# Crystals of space group R-3m: formation energy, density and mean nearest-neighbour distance

This table covers 16 crystals of space group R-3m. It gives their formation energy, density and mean nearest-neighbour distance, calculated with PBE. The program was VASP 6.6.1. Some of these crystals exist only as calculations. Whether all of them can be made is not shown here.

```
crystal     formation energy (eV/atom)  density (g/cm³)  mean nearest-neighbour distance (Å)
CdAu4                           -0.028            16.17                               2.9379
AgPd                            -0.058            10.85                               2.8485
InCd2Ag4Pd                      -0.073             9.64                               2.8512
AlCu2Ag                         -0.079             7.70                               2.5575
LiAu4                           -0.199            15.41                               2.7857
CoPd3Si8                        -0.259             5.44                               2.4129
ZnPb3Te4                        -0.321             7.68                               3.1521
Cd2AsCl                         -0.354             5.65                               2.8415
LaScH6                          -0.446             4.46                               2.1276
Al4Ni2IrRu                      -0.726             8.30                               2.5527
NaAgCl2                         -1.134             3.71                               2.8198
Mg2SeS                          -1.324             3.43                               2.6648
Hf3NbN4                         -1.576            12.41                               2.2427
CaCdI2F2                        -1.768             3.44                               2.3687
Y2Sc3N5                         -1.794             4.97                               2.3216
BaNb2V2O11                      -2.711             3.85                               1.8464
```

The formation energy and the mean nearest-neighbour distance tend to rise together. A higher formation energy usually comes with a larger mean nearest-neighbour distance. Not every pair fits. For CoPd3Si8 the formation energy is -0.259 eV/atom and the mean nearest-neighbour distance is 2.4129 Å. For NaAgCl2 they are -1.134 eV/atom and 2.8198 Å. The mean nearest-neighbour distance of CoPd3Si8 is smaller, although its formation energy is higher. AlCu2Ag and Cd2AsCl form a further exception. With -0.079 eV/atom, AlCu2Ag has a higher formation energy than Cd2AsCl with -0.354 eV/atom. But the mean nearest-neighbour distance of AlCu2Ag is smaller: 2.5575 Å for AlCu2Ag, 2.8415 Å for Cd2AsCl. The mean nearest-neighbour distance is largest for ZnPb3Te4, 3.1521 Å, and smallest for BaNb2V2O11, 1.8464 Å.